Crystals of space group C2 and their calculated density and volume per atom

The density and volume per atom of the 10 crystals of space group C2 in the following table are calculated values, obtained with PBEsol as implemented in VASP 6.6.1. The mean atomic mass listed in the table is not a result of the calculations but follows directly from the chemical formula.

```json
[
  {"crystal": "H18C8N4O5", "density (g/cm³)": 1.46, "mean atomic mass (u)": 7, "volume per atom (Å³)": 8.12},
  {"crystal": "Mg2BeS3", "density (g/cm³)": 2.63, "mean atomic mass (u)": 26, "volume per atom (Å³)": 16.17},
  {"crystal": "MgTiCl6", "density (g/cm³)": 2.35, "mean atomic mass (u)": 36, "volume per atom (Å³)": 25.14},
  {"crystal": "HfIn4SiO6", "density (g/cm³)": 7.07, "mean atomic mass (u)": 63, "volume per atom (Å³)": 14.92},
  {"crystal": "GaIn3Cu4Se8", "density (g/cm³)": 5.75, "mean atomic mass (u)": 81, "volume per atom (Å³)": 23.48},
  {"crystal": "InSbSe4", "density (g/cm³)": 5.62, "mean atomic mass (u)": 92, "volume per atom (Å³)": 27.21},
  {"crystal": "Ag2HgGeSe4", "density (g/cm³)": 6.45, "mean atomic mass (u)": 101, "volume per atom (Å³)": 25.90},
  {"crystal": "Cd2Sb3As", "density (g/cm³)": 7.26, "mean atomic mass (u)": 111, "volume per atom (Å³)": 25.35},
  {"crystal": "Tl2PtS3", "density (g/cm³)": 8.83, "mean atomic mass (u)": 117, "volume per atom (Å³)": 21.95},
  {"crystal": "ZrPbI6", "density (g/cm³)": 5.13, "mean atomic mass (u)": 132, "volume per atom (Å³)": 42.84}
]
```

There is a general tendency for the volume per atom to be larger in crystals whose mean atomic mass is higher. Tl2PtS3 and InSbSe4 go against this: Tl2PtS3 has the higher mean atomic mass of the two (117 u against 92 u), yet its volume per atom is smaller (21.95 Å³ against 27.21 Å³).